# Computed distance to the site's neighbours and change in volume per atom, point defects in crystals that contain tellurium

This table holds distance to the site's neighbours and change in volume per atom of 8 point defects in crystals that contain tellurium, each computed with MACE-MPA-0 using MACE 0.3.16.

```
crystal	crystal structure	defect	mean distance to neighbours (Å)	change in volume (%)
Li2AlGaTe4	I-4	6.25% Br	2.84	-0.183
HgTe	zinc blende	Mn-doped, cell of 32 atoms	2.76	-0.905
CrTe	rock salt	Mn-doped, cell of 32 atoms	2.89	0.235
ZnCdTe2	P3m1	Tl-doped, cell of 36 atoms	2.94	0.550
CdCu2SnTe4	I-42m	12.5% S	2.47	-4.105
PbTe	rock salt	12.5% Re	2.79	-3.761
CdTe	zinc blende	Ru-doped, cell of 32 atoms	2.65	-1.855
PdTe	NiAs type	12.5% Bi	3.13	6.761
```

The change in volume per atom is largest for PdTe with 12.5% Bi and smallest for CdCu2SnTe4 with 12.5% S, at 6.761 % and −4.105 %. In most cases a larger distance to the site's neighbours comes with a larger change in volume per atom. Not every pair follows this. For PbTe with 12.5% Re the distance to the site's neighbours is 2.79 Å, for Mn-doped HgTe it is 2.76 Å, yet the change in volume per atom of PbTe with 12.5% Re, at −3.761 %, is smaller than the −0.905 % of Mn-doped HgTe.